## Computed band gaps for crystals that contain calcium

The table below lists the band gaps of 12 crystals that contain calcium, calculated with rSCAN in Quantum ESPRESSO. The calculations start from structures previously relaxed with r2SCAN. Unlike the other columns, the mean atomic mass is derived from the formula rather than from the calculations.

```
crystal	structure	band gap (eV)	mean atomic mass (u)
Ba2CaWO6	I4/m	3.019	59.46
Ba3CaZr4O12	P-42m	3.989	50.45
SrCaO2	R-3m	3.926	39.92
BaCaTi2O6	Amm2	2.588	36.91
CaHfAl2O6	R32	4.275	36.85
Ca2Si	antifluorite	0.736	36.08
CaZrO3	I4/mcm	4.333	35.86
RbKCa2F6	Fm-3m	7.156	31.87
Ca2ScNbO6	P4/mmm	1.739	31.40
CaTiO3	cubic perovskite	2.445	27.19
CaTiO3	Imma	2.740	27.19
CaH2	rutile	3.293	14.03
```

For the crystals listed, the band gap varies without any clear dependence on the mean atomic mass. Values of the band gap extend from 7.156 eV in the case of RbKCa2F6 to 0.736 eV in the case of Ca2Si. The band gap of Ca2Si is 0.736 eV, that of CaZrO3 is 4.333 eV, even though their mean atomic mass is nearly identical (36.08 u and 35.86 u).